### Density of states near the Fermi level and minimum optical phonon frequency for a set of crystals that contain phosphorus

Using VASP with PBE, we calculated the density of states near the Fermi level and minimum optical phonon frequency of 8 crystals that contain phosphorus. Here are the numbers.

```
crystal     structure  DOS within 0.2 eV of the Fermi level (states/eV per atom)  min. optical phonon at Γ (cm⁻¹)
VCoP2        P6_3/mmc                                                       0.59                              130
Li2MnCoP2       P-4m2                                                       0.54                              233
CaPd2P2        I4/mmm                                                       0.38                               71
SnP              I4mm                                                       0.26                              189
ZnSiP2           P3m1                                                       0.21                               83
Al3SbAs2P2       Fmm2                                                       0.19                               50
InBP2            P3m1                                                       0.11                               79
AlGaSbP           R3m                                                       0.04                               70
```

The density of states near the Fermi level and the minimum optical phonon frequency mostly move together here. A crystal with a higher density of states near the Fermi level usually also has a higher minimum optical phonon frequency. One exception is CaPd2P2 compared with ZnSiP2: CaPd2P2 has the higher density of states near the Fermi level of the two (0.38 states/eV per atom against 0.21 states/eV per atom), yet its minimum optical phonon frequency is lower (71 cm⁻¹ against 83 cm⁻¹).